This memo covers 16 crystals of space group P3m1 that contain selenium. Their density and mean nearest-neighbour distance come from rev-vdW-DF2 calculations run in VASP and are given in the table that follows. A note on the mass column. No calculation is needed for it. It comes from the chemical formula alone.

\begin{tabular}{lrrr}
\hline
crystal & density (g/cm³) & mean nearest-neighbour distance (Å) & mean atomic mass (u) \\
\hline
Al4TeSe2S & 3.4 & 2.4867 & 53.2 \\
TiVSe3S & 5.1 & 2.4770 & 61.3 \\
TiSnSe2S2 & 4.8 & 2.5666 & 64.8 \\
TiSn2Se3S3 & 4.9 & 2.6016 & 68.7 \\
V2WSe4S2 & 6.2 & 2.4625 & 74.0 \\
TaMoSe2S2 & 6.9 & 2.4865 & 83.2 \\
NbW3Se3S5 & 7.5 & 2.4639 & 86.8 \\
ZrGaIn7Se7 & 5.5 & 2.6586 & 94.8 \\
Ti2W2TeSe7 & 7.3 & 2.5739 & 95.3 \\
GaIn7TeSe7 & 5.4 & 2.6679 & 97.1 \\
TaWSe2S2 & 8.1 & 2.5111 & 97.8 \\
MoTeSe & 7.3 & 2.6105 & 100.8 \\
Sn4Te3Se5 & 6.3 & 2.9222 & 104.4 \\
W4Te3Se5 & 9.3 & 2.6233 & 126.1 \\
PtWTe2Se2 & 9.1 & 2.6134 & 132.0 \\
Bi2TeSe & 8.0 & 3.0351 & 156.1 \\
\hline
\end{tabular}

In this set, Bi2TeSe has the largest mean nearest-neighbour distance: 3.0351 Å. V2WSe4S2 lies at the other end, with 2.4625 Å. There is a trend here. As the mean nearest-neighbour distance goes up, the mean atomic mass tends to go up too. Expect some exceptions. Not every pair follows the trend. For Al4TeSe2S the mean nearest-neighbour distance is 2.4867 Å and the mean atomic mass is 53.2 u. For V2WSe4S2 they are 2.4625 Å and 74.0 u. So Al4TeSe2S has the larger mean nearest-neighbour distance, but its mean atomic mass is lower. The mean nearest-neighbour distance of TiSn2Se3S3 is 2.6016 Å. That of W4Te3Se5 is 2.6233 Å, almost the same. The mean atomic mass values are 68.7 u and 126.1 u. These differ clearly.